The following table summarises density of states near the Fermi level and work function for 7 films with (001) faces that contain molybdenum. The values were computed in VASP 6.6.1 at the LDA level. The geometries were taken from an earlier relaxation with PBEsol.

| crystal | crystal structure | film | DOS within 0.2 eV of the Fermi level (states/eV per atom) | work function (eV) |
|---|---|---|---|---|
| NbWMo(001) | – | 10 Å, Mo at the surface | 1.54 | 4.19 |
| Ta2Mo5(001) | – | 11 Å, Ta at the surface | 0.98 | 4.29 |
| Ti2Mo5(001) | – | 11 Å, Ti at the surface | 0.97 | 3.59 |
| Mo(001) | – | 11 Å, Mo at the surface | 0.96 | 4.25 |
| W2Mo5(001) | – | 11 Å, W at the surface | 0.93 | 4.46 |
| WMo2(001) | I4/mmm | 18.8 Å | 0.80 | 4.22 |
| MoGe2(001) | Pnma | 17.1 Å | 0.32 | 4.24 |

At the ends of the range of the work function stand W2Mo5(001) (4.46 eV) and Ti2Mo5(001) (3.59 eV). The density of states near the Fermi level and the work function do not appear to be related in any clear way here.